## Table of density, volume per atom and formation energy for crystals that contain sulfur

Here we list density, volume per atom and formation energy for 13 crystals that contain sulfur. The calculations used PBE+D3(BJ) and were run in GPAW 26.7.0. The column for mean atomic mass is taken from the formula. No calculation was needed for it.

| crystal | structure | density (g/cm³) | volume per atom (Å³) | mean atomic mass (u) | formation energy (eV/atom) |
|---|---|---|---|---|---|
| VS2 | CdI2 type | 3.978 | 16.010 | 38.35 | -0.99 |
| NbGaS4 | P-6m2 | 4.402 | 18.288 | 48.48 | -0.67 |
| NbS2 | P6_3mc | 4.678 | 18.580 | 52.34 | -1.15 |
| AlAsSe2S2 | P-4 | 3.464 | 25.885 | 53.99 | -0.38 |
| CuSbS2 | Pnma | 5.139 | 20.147 | 62.36 | -0.34 |
| ReMoS4 | C2/m | 6.689 | 16.981 | 68.40 | -0.73 |
| HfVW2S8 | Pmm2 | 6.536 | 18.072 | 71.13 | -1.02 |
| W2Mo2SeS7 | Cm | 6.768 | 17.645 | 71.91 | -0.95 |
| Mo4Se5S3 | P3m1 | 6.455 | 18.755 | 72.90 | -0.80 |
| Cd2SeS | R3m | 5.233 | 26.642 | 83.96 | -0.62 |
| BiSbS3 | R3m | 5.792 | 24.480 | 85.38 | -0.41 |
| ReSeS | P3m1 | 9.279 | 17.731 | 99.08 | -0.26 |
| W2Se3S | C2/m | 9.175 | 19.204 | 106.11 | -0.66 |

As a rule of thumb, a higher mean atomic mass comes with a higher density in this table. Some crystals do not follow it. Compare Cd2SeS and ReMoS4. Cd2SeS has the higher mean atomic mass, 83.96 u against 68.40 u. But its density is lower, 5.233 g/cm³ against 6.689 g/cm³.

The density of Cd2SeS is lower than that of ReMoS4, even with heavier atoms. This comes from the space they take up. The volume per atom is 26.642 Å³ for Cd2SeS and 16.981 Å³ for ReMoS4. Of the crystals listed, 3 contain tungsten. On average their density is 7.493 g/cm³. The other crystals average 5.511 g/cm³.